For 8 crystals of space group P-43m, Young's modulus, mean nearest-neighbour distance and Poisson's ratio were computed with r2SCAN, using the unnamed plane-wave code, and are collected below.

| crystal | Young's modulus (GPa) | mean nearest-neighbour distance (Å) | Poisson's ratio |
|---|---|---|---|
| Li3CrS4 | 15.07 | 2.2428 | 0.302 |
| Ge3Sn5 | 78.78 | 2.6905 | 0.241 |
| GaIn3As4 | 81.89 | 2.5437 | 0.276 |
| BeCu3S4 | 89.03 | 2.1471 | 0.340 |
| Si3Sn5 | 89.58 | 2.6485 | 0.237 |
| In4P3N | 93.33 | 2.3560 | 0.304 |
| Li4Zn4AsP3 | 128.68 | 2.4845 | 0.182 |
| Zr4Ni3PdSn4 | 188.98 | 2.6636 | 0.259 |

Sorting by mean nearest-neighbour distance roughly reverses the order by Poisson's ratio, with a larger mean nearest-neighbour distance usually meaning a lower Poisson's ratio. An exception is Zr4Ni3PdSn4 against Li4Zn4AsP3. Its mean nearest-neighbour distance is larger (2.6636 Å against 2.4845 Å), yet its Poisson's ratio is higher (0.259 against 0.182). At the top of the range sits Ge3Sn5, with a mean nearest-neighbour distance of 2.6905 Å. BeCu3S4 is at the bottom with 2.1471 Å.